For 9 films with (010) faces, we calculated the band gap, electron affinity and ionisation energy with HSE06@PBE, using GPAW. The results are collected in the table that follows. The crystal structures used here had been relaxed beforehand with a different method, LDA.

| crystal | crystal structure | film | band gap (eV) | electron affinity (eV) | ionisation energy (eV) |
|---|---|---|---|---|---|
| ZrHfO4(010) | Pc | 10.0 Å | 5.333 | 2.899 | 8.23 |
| NbAlO4(010) | Cmmm | 6.5 Å | 4.930 | 3.356 | 8.29 |
| LaYO3(010) | P2_1/m | 7.5 Å | 4.268 | 1.084 | 5.35 |
| MgZn2S3(010) | Cm | 11.5 Å | 3.901 | 2.868 | 6.77 |
| Ga3AlAs4(010) | Cm | 6.0 Å | 1.464 | 4.263 | 5.73 |
| ZnHg2Te2Se(010) | – | 13 Å, Se at the surface | 1.129 | 4.230 | 5.36 |
| Al2Ga3P5(010) | Cm | 5.7 Å | 1.124 | 4.856 | 5.98 |
| SiGeSnN4(010) | P2_1/m | 4.7 Å | 1.062 | 5.457 | 6.52 |
| Ga2Te3(010) | Cc | 14.2 Å | 0.953 | 4.193 | 5.15 |

Of all the crystals in the table, ZrHfO4(010) has the largest band gap, at 5.333 eV, and Ga2Te3(010) has the smallest, at 0.953 eV. On the whole, the electron affinity and the band gap move in opposite directions: where the electron affinity is larger, the band gap is usually smaller. The tendency does not hold everywhere. Compared with LaYO3(010), ZrHfO4(010) has a larger electron affinity (2.899 eV against 1.084 eV) but a larger band gap (5.333 eV against 4.268 eV). The tendency does not hold for NbAlO4(010) and MgZn2S3(010) either. Here NbAlO4(010) is the crystal with the larger electron affinity, 3.356 eV as opposed to 2.868 eV, while its band gap (4.930 eV) is larger than that of MgZn2S3(010) (3.901 eV). If we separate the 3 crystals that contain oxygen from the rest, the mean band gap comes to 4.844 eV for that group and 1.605 eV for the others.